Comparison of crystals of space group P2_1/m that contain iodine by lattice parameter c, formation energy and lattice parameter b

We calculated the lattice parameter c, formation energy and lattice parameter b for 6 crystals of space group P2_1/m that contain iodine using PBE+D3(BJ) in VASP 6.6.1, and the results are gathered in the table.

| crystal | c (Å) | formation energy (eV/atom) | b (Å) |
|---|---|---|---|
| MgHgI4 | 13.3610 | −0.9160 | 4.3552 |
| CuAgI2 | 8.6934 | −0.3227 | 4.1948 |
| BiSbSe2I2 | 10.5040 | −0.5264 | 4.1586 |
| Sb2SeSI2 | 10.2621 | −0.5082 | 4.0830 |
| SbSI | 10.0892 | −0.5066 | 4.0495 |
| SbAsS2I2 | 10.1157 | −0.4460 | 3.9376 |

At −0.3227 eV/atom, CuAgI2 tops the table in formation energy, while MgHgI4 sits at the bottom with −0.9160 eV/atom. By and large, the formation energy and the lattice parameter c move in opposite directions here: where the formation energy is higher, the lattice parameter c is usually smaller. Compare SbAsS2I2 with SbSI. The formation energy is −0.4460 eV/atom for SbAsS2I2 and −0.5066 eV/atom for SbSI, so SbAsS2I2 has the higher formation energy. Even so, its lattice parameter c is larger: 10.1157 Å against 10.0892 Å. Keep in mind that such calculations say nothing about whether each of these crystals can actually be made. Some are known only from calculations.